# Density and volume per atom of crystals that contain zinc

The density and volume per atom of 15 crystals that contain zinc follow. They were calculated with the unnamed plane-wave code, using PBE. Mean atomic mass comes from the chemical formula alone, not from the calculations.

| crystal | structure | density (g/cm³) | mean atomic mass (u) | volume per atom (Å³) |
|---|---|---|---|---|
| ZnS7 | P2 | 1.72 | 36.2 | 35.0 |
| KZn3 | Cu3Au type | 3.85 | 58.8 | 25.4 |
| Zn2SnN3 | P6/mmm | 3.58 | 48.6 | 22.6 |
| Mg3Zn7S10 | P1 | 3.36 | 42.6 | 21.0 |
| ZnBe2Se3 | P6_3mc | 4.58 | 53.4 | 19.4 |
| Zn2Se | I4_1/amd | 6.12 | 69.9 | 19.0 |
| ZnAl | rock salt | 4.10 | 46.2 | 18.7 |
| LiZn3F2 | R-3m | 3.58 | 40.2 | 18.7 |
| ZnAu | P2_13 | 13.23 | 131.2 | 16.5 |
| Zn4BeO | P3m1 | 5.07 | 47.8 | 15.6 |
| ZnBe4Te | P3 | 4.32 | 38.2 | 14.7 |
| ZnSnN2 | Pna2_1 | 6.33 | 53.0 | 13.9 |
| Zn2Ga2O3 | P-3m1 | 5.47 | 45.5 | 13.8 |
| Zn2Cu | I4/mmm | 7.93 | 64.8 | 13.6 |
| ZnCu | CsCl type | 8.22 | 64.5 | 13.0 |

There is a negative tendency. Where the density is higher, the volume per atom is mostly smaller. An exception: Zn2Se has a higher density than ZnBe4Te (6.12 g/cm³ against 4.32 g/cm³). Its volume per atom is larger all the same (19.0 Å³ against 14.7 Å³). Larger volume per atom lowers density. Heavier atoms raise it. In Zn2Se the second effect wins: its mean atomic mass is 69.9 u, while that of ZnBe4Te is 38.2 u. So Zn2Se is denser. ZnS7 has the largest volume per atom in the table, 35.0 Å³. ZnCu has the smallest volume per atom, 13.0 Å³.